# Calculated band gap and effective hole mass for crystals that contain molybdenum

The values of band gap and effective hole mass below were calculated, not measured. They cover 6 crystals that contain molybdenum and were obtained with LDA in GPAW. The crystal structures were relaxed beforehand with r2SCAN+D3(BJ). The mean atomic mass is not a result of the calculations. It follows from the formula.

```
crystal	mean atomic mass (u)	band gap (eV)	hole mass (mₑ)
Mo2TeSeS2 (P3m1)	77	0.507	1.057
Mo4TeSe3S4 (Pm)	73	0.571	0.952
W3MoTeSe3S4 (Pm)	95	0.609	0.922
W2Mo2TeSe7 (Pm)	103	0.771	1.018
MoSe2 (R3m)	85	0.808	0.944
WMoSe4 (Pmma)	99	0.820	0.943
```

As a tendency, a higher mean atomic mass goes with a larger band gap. The tendency does not hold for Mo2TeSeS2 and Mo4TeSe3S4. Mo2TeSeS2 has a higher mean atomic mass (77 u vs. 73 u). Its band gap is nonetheless smaller (0.507 eV vs. 0.571 eV). Averaged over the 3 crystals that contain sulfur, the band gap is 0.562 eV. The remaining crystals give 0.800 eV. The largest band gap belongs to WMoSe4. The smallest belongs to Mo2TeSeS2.